# Calculated band gap, ionisation energy and electron affinity of films that contain oxygen

The following table gathers 12 films that contain oxygen, together with their band gap, ionisation energy and electron affinity as calculated at the PBE level in VASP. All calculations start from structures that were relaxed with PBEsol in a previous step.

```
crystal         crystal structure    film  band gap (eV)  ionisation energy (eV)  electron affinity (eV)
V2O5(010)                    Pmmn  17.5 Å          1.036                     6.6                     5.6
GaInO3(10-11)                 R-3   8.6 Å          1.244                     6.4                     5.2
SnSO(001)                   P2_13  11.5 Å          1.058                     6.2                     5.1
Cu2O(111)                   Pn-3m   4.9 Å          0.759                     5.2                     4.4
Mg2As2O7(110)                C2/m   5.1 Å          3.407                     7.7                     4.2
MgZn3O4(11-20)                R3m   4.8 Å          1.812                     5.6                     3.8
Al2O3(11-20)                 R-3c   4.8 Å          2.988                     6.7                     3.7
ZrTiO4(100)                Pmn2_1   5.8 Å          4.097                     7.5                     3.4
HfSiO4(110)              I4_1/amd   9.3 Å          4.514                     7.9                     3.4
ZrO2(100)                P4_2/nmc   8.9 Å          3.052                     5.1                     2.0
RbNaLi2O2(100)             Pmn2_1   6.9 Å          1.433                     2.9                     1.5
BaSrHf2O6(100)              I-42m   5.8 Å          3.491                     4.9                     1.4
```

As for the electron affinity, the two ends of the range are marked by V2O5(010) with 5.6 eV and by BaSrHf2O6(100) with 1.4 eV. There is a general tendency in the table for the band gap to decrease as the electron affinity increases.

Not every pair follows the trend. Compare Mg2As2O7(110) and RbNaLi2O2(100): the electron affinity is 4.2 eV for Mg2As2O7(110) and 1.5 eV for RbNaLi2O2(100), while the band gap is 3.407 eV and 1.433 eV, so here the band gap is larger for the crystal whose electron affinity is larger. Another counterexample is found in GaInO3(10-11) and Cu2O(111), since GaInO3(10-11) has the larger electron affinity of the two (5.2 eV, compared with 4.4 eV for Cu2O(111)) and yet its band gap, 1.244 eV, is larger than the 0.759 eV of Cu2O(111).